We look at 9 point defects in crystals that contain cadmium. Their maximum atomic spin moment and gap between filled and empty levels were calculated with r2SCAN. The code was GPAW 26.7.0. These calculations start from structures relaxed with PBE.

| crystal | crystal structure | defect | max. spin moment of an atom (μB) | gap between filled and empty levels (eV) |
|---|---|---|---|---|
| MgZnCdO3 | Cmc2_1 | 16.7% N | 0.3 | 0.000 |
| MgGa4CdO8 | F-43m | Cd-on-Ga antisite, cell of 28 atoms | 0.1 | 0.000 |
| In2CdSe4 | P-42m | In vacancy, cell of 27 atoms | 0.1 | 0.000 |
| CdS | wurtzite | 5.56% As, −0.8% biaxial strain in the (0001) plane | 0.2 | 0.000 |
| CdSnO3 | R-3 | Sn vacancy, cell of 29 atoms | 0.5 | 0.038 |
| Ga2CdSe4 | I-4 | Bi-doped, cell of 35 atoms | 0.2 | 0.065 |
| ZnCdHgS3 | P3m1 | Mn-doped, +2% biaxial strain in the (0001) plane, cell of 24 atoms | 4.3 | 0.789 |
| ZnCdTe2 | R3m | 25% Mn | 4.3 | 1.068 |
| CsCdF3 | R-3m | 25% Au, +3% biaxial strain in the (111) plane | 0.6 | 1.212 |

Group the crystals. 3 of them contain oxygen, with a mean gap between filled and empty levels of 0.013 eV. The others give a mean of 0.522 eV. Maximum atomic spin moment and gap between filled and empty levels tend to go together. Where the maximum atomic spin moment is larger, the gap between filled and empty levels is usually larger too. MgZnCdO3 with 16.7% N and Bi-doped Ga2CdSe4 are one exception. The maximum atomic spin moment of MgZnCdO3 with 16.7% N is larger (0.3 μB against 0.2 μB). But its gap between filled and empty levels is smaller (0.000 eV against 0.065 eV).